In this example, VASP and DD-r2SCANH were used to calculate the minimum direct gaps for 10 crystals that contain sulfur, and the results are collected in the table below. Before these calculations, the crystal structures had been relaxed with r2SCAN. The mean atomic mass in the table is not a calculated result. It follows directly from the chemical formula.

| crystal | structure | mean atomic mass (u) | minimum direct gap (eV) |
|---|---|---|---|
| Al2S3 | I4_1md | 30.0 | 5.250 |
| Zn2BeSeS2 | I-4m2 | 47.1 | 4.007 |
| ZnBeS2 | I-42d | 34.6 | 4.619 |
| GeS2 | I-42d | 45.6 | 4.312 |
| HfS2 | Fd-3m | 80.9 | 1.677 |
| SnS2 | I-42d | 60.9 | 3.478 |
| Ga2S3 | I4_1md | 47.1 | 4.493 |
| CdS | wurtzite | 72.2 | 2.560 |
| AlAgSeS | I2_12_12_1 | 61.5 | 3.259 |
| InS | Pnnm | 73.4 | 2.719 |

The largest minimum direct gap belongs to Al2S3, at 5.250 eV. At the other end sits HfS2, whose minimum direct gap of 1.677 eV is the smallest in the table. Next, compare minimum direct gap and mean atomic mass. In this table, a larger minimum direct gap usually goes along with a lower mean atomic mass. Looking closely, Ga2S3 and GeS2 do not fit the pattern. The minimum direct gap is 4.493 eV for Ga2S3 and 4.312 eV for GeS2, while the mean atomic mass is 47.1 u for Ga2S3 and 45.6 u for GeS2, so the mean atomic mass of Ga2S3 is higher.